### Calculated values of density and volume per atom across crystals of two elements

For 7 crystals of two elements, we report the density and volume per atom as obtained from calculations with revPBE, run in ABACUS. No calculation is needed for the mean atomic mass, which is obtained from the composition given by the formula.

| crystal | structure | density (g/cm³) | mean atomic mass (u) | volume per atom (Å³) |
|---|---|---|---|---|
| SnSe | Pnma | 5.5 | 98.84 | 29.9 |
| GaAs | zinc blende | 5.0 | 72.32 | 24.2 |
| ZnSe | zinc blende | 4.9 | 72.18 | 24.4 |
| RbCl | rock salt | 2.5 | 60.46 | 40.6 |
| NiS | NiAs type | 5.5 | 45.38 | 13.7 |
| LiCl | rock salt | 2.0 | 21.20 | 17.9 |
| LiF | rock salt | 2.5 | 12.97 | 8.8 |

The volume per atom ranges from 8.8 Å³ for LiF up to 40.6 Å³ for RbCl. The volumes per atom and mean atomic masses in the table broadly rise together, so that a crystal with a larger volume per atom usually also has a higher mean atomic mass. An example that runs the other way is RbCl, whose volume per atom of 40.6 Å³ is larger than the 24.2 Å³ of GaAs, while its mean atomic mass, 60.46 u, is lower than the 72.32 u found for GaAs.